We calculated the width of the top valence band and band gap of 10 crystals that contain tin with PBEsol, using the unnamed plane-wave code. The results are listed below.

```
crystal	structure	top valence band width (eV)	band gap (eV)
SnS	GeS type	2.17	0.30
SnSe	GeS type	1.88	0.21
SnBr2	fluorite	1.51	2.00
ZnSnN2	Pna2_1	1.21	0.15
TlSnI3	Cmcm	0.80	1.37
Zn2SnO4	Imma	0.71	0.92
ZnSnO3	R3c	0.31	1.25
MgSnO3	R-3	0.29	2.74
ZnSnO3	R-3	0.27	1.45
CaSnF6	Fm-3m	0.17	5.65
```

Compared pair by pair, the crystal whose width of the top valence band is larger usually has the smaller band gap. SnBr2 and Zn2SnO4 run counter to this tendency. The width of the top valence band of SnBr2 (1.51 eV) exceeds that of Zn2SnO4 (0.71 eV), whereas the band gap of SnBr2 (2.00 eV) is larger than that of Zn2SnO4 (0.92 eV).

The same happens with SnS and ZnSnN2: SnS has the larger width of the top valence band, 2.17 eV versus 1.21 eV, while its band gap, 0.30 eV, is larger than that of ZnSnN2, 0.15 eV. The band gap ranges from 0.15 eV for ZnSnN2 to 5.65 eV for CaSnF6.